Listed below are 11 crystals that contain ruthenium with their mean nearest-neighbour distance, density of states near the Fermi level and formation energy, all calculated with RPBE using SIESTA.

| crystal | structure | mean nearest-neighbour distance (Å) | DOS within 0.2 eV of the Fermi level (states/eV per atom) | formation energy (eV/atom) |
|---|---|---|---|---|
| HfTiRuN3 | P3m1 | 2.17 | 0.48 | −1.01 |
| NbAlRu2 | Heusler | 2.69 | 0.07 | −0.68 |
| Ru4Si3Ge | Pm | 2.48 | 0.74 | −0.41 |
| TaRhRu2 | P4/mmm | 2.76 | 1.02 | −0.33 |
| AlCuIrRu | P4mm | 2.58 | 0.93 | −0.18 |
| Ni3RuSn4 | R3 | 2.69 | 0.53 | 0.00 |
| TiCuRuW | P4mm | 2.63 | 0.73 | 0.06 |
| Nb2Ru3 | R-3m | 2.77 | 1.18 | 0.10 |
| NbIrRu2 | Heusler | 2.72 | 2.12 | 0.12 |
| Ru3Mo2 | R-3m | 2.75 | 1.28 | 0.14 |
| AgRu | WC type | 2.78 | 1.02 | 0.59 |

The values of formation energy span from 0.59 eV/atom for AgRu down to −1.01 eV/atom for HfTiRuN3. As a tendency, the formation energy increases with the density of states near the Fermi level.

Compared with TiCuRuW, TaRhRu2 goes against the tendency. Its density of states near the Fermi level is higher (1.02 states/eV per atom against 0.73 states/eV per atom), but its formation energy is lower (−0.33 eV/atom against 0.06 eV/atom). A similar exception appears for Ru4Si3Ge relative to Ni3RuSn4. Its density of states near the Fermi level is higher (0.74 states/eV per atom against 0.53 states/eV per atom), while its formation energy is lower (−0.41 eV/atom against 0.00 eV/atom).